## Computed Young's modulus, lattice parameter a, longitudinal speed of sound and transverse speed of sound for crystals of space group Pm-3n

These are calculated values, not measured ones: Young's modulus, lattice parameter a, longitudinal speed of sound and transverse speed of sound for 7 crystals of space group Pm-3n, computed with PBE using the unnamed plane-wave code.

| crystal | Young's modulus (GPa) | a (Å) | longitudinal speed of sound (km/s) | transverse speed of sound (km/s) |
|---|---|---|---|---|
| Hf3Ge | 117 | 5.45 | 3.70 | 1.9 |
| Nb3Bi | 173 | 5.37 | 4.85 | 2.5 |
| Nb3Sb | 213 | 5.29 | 5.61 | 3.0 |
| Nb3Si | 212 | 5.11 | 6.17 | 3.3 |
| Mo3Ge | 305 | 4.96 | 6.34 | 3.5 |
| Mo3Si | 332 | 4.91 | 6.89 | 3.8 |
| Cr3Si | 386 | 4.51 | 8.26 | 4.8 |

Here the transverse speed of sound and the lattice parameter a rank the crystals in strictly reversed order, from first to last.